The table below lists the density of states near the Fermi level and formation energy of 11 crystals that contain mercury, all calculated with PBEsol in VASP.

\begin{tabular}{lrrr}
\hline
crystal & structure & DOS within 0.2 eV of the Fermi level (states/eV per atom) & formation energy (eV/atom) \\
\hline
CuHgPb2O4 & P4/mmm & 0.106 & -0.7592 \\
CaHgH3 & R3c & 0.184 & -0.1192 \\
HgPb2Te2Se & I4/mmm & 0.219 & -0.2406 \\
HgS & NiAs type & 0.229 & 0.0340 \\
InHgS2 & P6\_3/mmc & 0.258 & -0.3335 \\
HgSnPb2Te4 & P4/mmm & 0.284 & -0.2470 \\
Ag3Hg3Sn2 & Pmm2 & 0.326 & 0.0425 \\
Hg2TeS & Ima2 & 0.390 & 0.0875 \\
TaHg2 & Cmmm & 0.435 & 0.2574 \\
LaGaHg & P-6m2 & 0.760 & -0.6086 \\
Zr4Cu4HgGe & Cmmm & 0.777 & -0.2983 \\
\hline
\end{tabular}

At one end of the range of densities of states near the Fermi level stands Zr4Cu4HgGe, with 0.777 states/eV per atom. At the other end is CuHgPb2O4, with 0.106 states/eV per atom. Knowing the density of states near the Fermi level of a crystal in this table tells us little about its formation energy. Splitting the table, the mean density of states near the Fermi level is 0.203 states/eV per atom for the 3 crystals that contain lead and 0.420 states/eV per atom for the remaining ones.